**A table of band gap and surface energy for films with (010) faces that contain oxygen**

Here we have 16 films with (010) faces that contain oxygen. For each one the table gives the band gap and surface energy. These are calculated values, from PBE runs in CP2K 2026.2.

| crystal | crystal structure | film | band gap (eV) | surface energy (J/m²) |
|---|---|---|---|---|
| SiGeN2O(010) | Cc | 8.5 Å | 2.2 | 1.70 |
| TiIrO4(010) | Cmmm | 9.8 Å | 0.0 | 0.85 |
| TiO2(010) | Pnma | 3.7 Å | 3.4 | 0.29 |
| LaBO3(010) | P2_1/m | 5.1 Å | 3.8 | 0.98 |
| NaLiCl2O8(010) | Amm2 | 10.2 Å | 5.3 | 0.09 |
| ZrHf2TiO8(010) | Cmm2 | 10.2 Å | 1.5 | 0.99 |
| SiGeO4(010) | Cc | 8.9 Å | 3.9 | 0.85 |
| TiSiO4(010) | Pmn2_1 | 9.0 Å | 2.8 | 0.56 |
| AlInCu2O4(010) | C2/m | 6.2 Å | 0.3 | 0.75 |
| HfTiO4(010) | P2/c | 11.2 Å | 3.2 | 0.91 |
| HfO2(010) | Pca2_1 | 10.1 Å | 3.7 | 1.93 |
| TiWO4(010) | Cmmm | 13.7 Å | 0.0 | 0.70 |
| Ba2PdO3(010) | Immm | 6.2 Å | 0.0 | 0.88 |
| MgZn2O3(010) | Imm2 | 9.8 Å | 1.7 | 0.94 |
| AlGaCu2O4(010) | C2/m | 4.4 Å | 0.7 | 1.17 |
| ScAl2InO6(010) | P2_1/c | 10.3 Å | 1.7 | 0.79 |

In this set, HfO2(010) has the highest surface energy: 1.93 J/m². NaLiCl2O8(010) lies at the other end, with 0.09 J/m². Look at the band gap and surface energy columns side by side. No clear trend appears in this set. Compare two groups. Group one: the 3 crystals that contain hafnium, with a mean surface energy of 1.28 J/m². Group two: the rest, with 0.81 J/m².